Results for crystals that contain antimony: volume per atom and band gap

Runs in VASP with r2SCAN gave the volume per atom and band gap of the 9 crystals that contain antimony listed in the table. The mean atomic mass was added from the formula and did not come from the calculations.

| crystal | structure | volume per atom (Å³) | mean atomic mass (u) | band gap (eV) |
|---|---|---|---|---|
| Al2GaBSb4 | Cm | 26.3 | 77.7 | 0.273 |
| HgSb3 | I4/mmm | 26.7 | 141.5 | 0.000 |
| Ga2SbP | Pmc2_1 | 24.2 | 73.0 | 0.503 |
| Al12Sb2AsP9 | Cm | 22.0 | 38.4 | 0.820 |
| SrZn2Sb2 | P-3m1 | 27.3 | 92.4 | 0.000 |
| Al4InSb5 | Cm | 30.6 | 83.2 | 1.359 |
| GaInSbN | Pmm2 | 21.0 | 80.1 | 0.000 |
| Nb2SbAsO8 | P1 | 13.5 | 42.5 | 1.972 |
| Ga2BiSb | Pmm2 | 30.4 | 117.5 | 0.000 |

For the 4 crystals that contain gallium, the mean band gap came to 0.194 eV. For the remaining crystals it came to 0.830 eV. In most cases, a crystal with a larger band gap showed a lower mean atomic mass. One case ran the other way: Al4InSb5, with the larger band gap (1.359 eV against 0.273 eV for Al2GaBSb4), had a mean atomic mass of 83.2 u, higher than the 77.7 u of Al2GaBSb4.